## Crystals of space group P6/mmm that contain arsenic: band gap and lattice parameter a

For each of 7 crystals of space group P6/mmm that contain arsenic, the table gives the band gap and lattice parameter a as calculated with PBEsol in VASP 6.6.1.

```
crystal    band gap (eV)  a (Å)
KAs4ClO6            3.32   5.27
KAs4BrO6            2.97   5.28
KAs4IO6             2.42   5.30
Li3As               0.84   4.48
LaRu3As2            0.00   5.65
Li4CuAsF3           0.00   5.16
BaAs2               0.00   4.58
```

Moving one element down its group gives KAs4ClO6 3.32 eV, KAs4BrO6 2.97 eV, KAs4IO6 2.42 eV, and the band gap decreases at each step. Sorting by band gap does not bring the lattice parameter a into any clear order. The 3 crystals that contain potassium have a mean band gap of 2.90 eV, against 0.21 eV for the others.